Band gap and effective hole mass of sheets that contain sulfur

The table below lists the band gap and effective hole mass of 6 sheets that contain sulfur. I calculate all values with LDA in CP2K 2026.2. For the structures, I rely on relaxations done with r2SCAN+D3(BJ) before the present calculations.

\begin{tabular}{lrrr}
\hline
crystal & form & band gap (eV) & hole mass (mₑ) \\
\hline
In4TeSeS2 & 2 layers & 0.714 & 0.26 \\
Sn3Se5S & single layer & 0.725 & 0.38 \\
Mo2TeS3 & single layer & 1.453 & 2.15 \\
MoTeS & single layer & 0.924 & 2.94 \\
Ga4Se3S & 4 layers & 1.072 & 3.00 \\
MnS2 & 2 layers & 0.500 & 9.15 \\
\hline
\end{tabular}

MnS2 has the smallest band gap, 0.500 eV, and Mo2TeS3 the largest, 1.453 eV. The effective hole mass tells you little about the band gap here. The two show no clear link in this table.